**Table of band gap, mean nearest-neighbour distance, surface energy and ionisation energy for films with (001) faces**

The table lists the band gap, mean nearest-neighbour distance, surface energy and ionisation energy of 17 films with (001) faces, calculated with PBE in VASP.

```
crystal	crystal structure	film	band gap (eV)	mean nearest-neighbour distance (Å)	surface energy (J/m²)	ionisation energy (eV)
ZnF2(001)	rutile	4.8 Å	3.8	1.8987	0.669	7.913
SiO2(001)	P4_2/mnm	5.4 Å	4.1	1.6852	0.703	7.864
ScNbO4(001)	I4_1/a	8.0 Å	3.3	1.9136	0.620	7.580
ZrO2(001)	P2_1/c	10.6 Å	3.9	2.0148	1.202	7.112
TeO2(001)	P2_12_12_1	17.6 Å	3.0	1.8917	0.436	6.931
MgSiO3(001)	Pnma	9.7 Å	3.4	1.8249	1.257	6.674
SrZrO3(001)	Pnma	8.7 Å	3.5	2.1324	1.086	5.686
SnSe2(001)	Fd-3m	11.1 Å	0.3	2.6941	0.215	5.655
LaLuO3(001)	Pnma	5.8 Å	3.0	2.1745	1.130	5.241
ZnO(001)	rock salt	8.7 Å	0.7	2.1534	0.592	5.211
RuTe2(001)	Pa-3	6.5 Å	0.3	2.5865	0.769	4.760
PbS(001)	rock salt	12.1 Å	1.4	2.7453	0.139	4.506
BaO2(001)	I4/mmm	6.9 Å	2.6	1.8928	0.220	4.394
BaS(001)	rock salt	9.6 Å	2.2	3.1566	0.313	4.233
SnSe(001)	rock salt	9.0 Å	0.4	2.9253	0.213	4.202
Sc2AlN3(001)	C2/m	11.8 Å	0.8	2.0809	1.885	3.613
YN(001)	rock salt	4.9 Å	0.6	2.2665	0.948	2.918
```

Band gap and ionisation energy mostly rise together: a larger band gap usually means a higher ionisation energy. BaS(001) and SnSe2(001) are an exception. With 2.2 eV against 0.3 eV, BaS(001) has the larger band gap, yet its ionisation energy of 4.233 eV is lower than the 5.655 eV of SnSe2(001). Mean band gap: 3.1 eV for the 9 crystals that contain oxygen, 1.2 eV for the others.